The table below lists the formation energy, mean nearest-neighbour distance and band gap of 7 crystals of space group I-4m2, all calculated with OFR2 in VASP 6.6.1.

```
crystal	formation energy (eV/atom)	mean nearest-neighbour distance (Å)	band gap (eV)
BaMgSi3	-0.1925	2.7997	0.000
BaMgAl3	-0.2490	2.8861	0.000
BaMgGa3	-0.4386	2.8081	0.000
BaMgIn3	-0.4626	3.0417	0.000
Mg2Zn2CdTe5	-0.6474	2.6952	1.666
Mg2Zn2CdSe5	-0.9458	2.5012	1.666
Hf2SiGeO8	-2.9741	1.7594	4.950
```

The highest formation energy belongs to BaMgSi3 (−0.1925 eV/atom), the lowest to Hf2SiGeO8 (−2.9741 eV/atom). Formation energy and band gap tend to move in opposite directions here. The crystals with a higher formation energy mostly show a smaller band gap. Going down the group in BaMgAl3 −0.2490 eV/atom, BaMgGa3 −0.4386 eV/atom, BaMgIn3 −0.4626 eV/atom, the formation energy falls at each step. 4 of the crystals contain barium. Their formation energy averages −0.3357 eV/atom, while the others come to −1.5224 eV/atom.